For 14 films with (100) faces, the surface energy and mean nearest-neighbour distance given below were calculated at the PET-OMat-S level using UPET.

\begin{tabular}{lrrrr}
\hline
crystal & crystal structure & film & surface energy (J/m²) & mean nearest-neighbour distance (Å) \\
\hline
Sr2As(100) & I4/mmm & 9.5 Å & 0.243 & 3.163 \\
LiMnPO4(100) & I-4 & 4.8 Å & 0.388 & 1.674 \\
AlGa2Sb2As(100) & Imm2 & 6.4 Å & 0.527 & 2.589 \\
LaAlO3(100) & I4/mcm & 5.4 Å & 1.020 & 1.958 \\
TiNiGe2(100) & Pmn2\_1 & 7.7 Å & 1.087 & 2.471 \\
YC2(100) & I4/mmm & 5.4 Å & 1.189 & 1.682 \\
AlNi2As(100) & Pmn2\_1 & 7.0 Å & 1.392 & 2.345 \\
ZrNiP2(100) & P4/nmm & 3.6 Å & 1.398 & 2.319 \\
ZrGe(100) & NiAs type & 5.6 Å & 1.425 & 2.694 \\
MoGe2(100) & Pnma & 6.3 Å & 1.454 & 2.601 \\
RuSb2(100) & Pnnm & 15.0 Å & 1.559 & 2.613 \\
HfSiSe(100) & P4/nmm & 9.0 Å & 1.587 & 2.648 \\
CaMnFeP2(100) & I-4m2 & 7.6 Å & 1.595 & 2.342 \\
WP(100) & Pnma & 8.5 Å & 2.137 & 2.460 \\
\hline
\end{tabular}

The largest mean nearest-neighbour distance in the table belongs to Sr2As(100) (3.163 Å). The smallest belongs to LiMnPO4(100) (1.674 Å). No clear relation between surface energy and mean nearest-neighbour distance is evident in this table.